**Calculated mean nearest-neighbour distance, work function and density of states near the Fermi level for films with (111) faces**

Let us work through a set of 9 films with (111) faces. Their mean nearest-neighbour distance, work function and density of states near the Fermi level were calculated with VASP at the PBE level and are listed below.

```
crystal        crystal structure                     film  mean nearest-neighbour distance (Å)  work function (eV)  DOS within 0.2 eV of the Fermi level (states/eV per atom)
Sn(111)                      fcc                    8.4 Å                               3.2085                3.62                                                        0.6
Mo(111)                      bcc                    5.5 Å                               2.5257                3.98                                                        1.3
Ga2Au(111)                     –   7 Å, Ga at the surface                               2.6707                4.06                                                        0.4
Al(111)                      fcc                   11.7 Å                               2.8550                4.10                                                        0.5
Li2Zn3Au(111)                  –  11 Å, Au at the surface                               2.5416                4.35                                                        0.3
Ti2Al3(111)                    –  12 Å, Ti at the surface                               2.7897                4.38                                                        0.8
LiPd3(111)            Cu3Au type                    4.5 Å                               2.7108                4.75                                                        1.1
Au(111)                      fcc                   12.0 Å                               2.9372                5.20                                                        0.3
PdSe2(111)                  Pa-3                   10.9 Å                               2.5304                5.40                                                        0.7
```

If we sort the crystals by mean nearest-neighbour distance, the work function values come out in no recognisable order. Of all the crystals listed, PdSe2(111) has the largest work function, 5.40 eV, while Sn(111) has the smallest, 3.62 eV. The mean nearest-neighbour distance alone does not settle the work function. For Li2Zn3Au(111) and PdSe2(111), the mean nearest-neighbour distance is 2.5416 Å and 2.5304 Å, nearly equal, but the work function is 4.35 eV and 5.40 eV.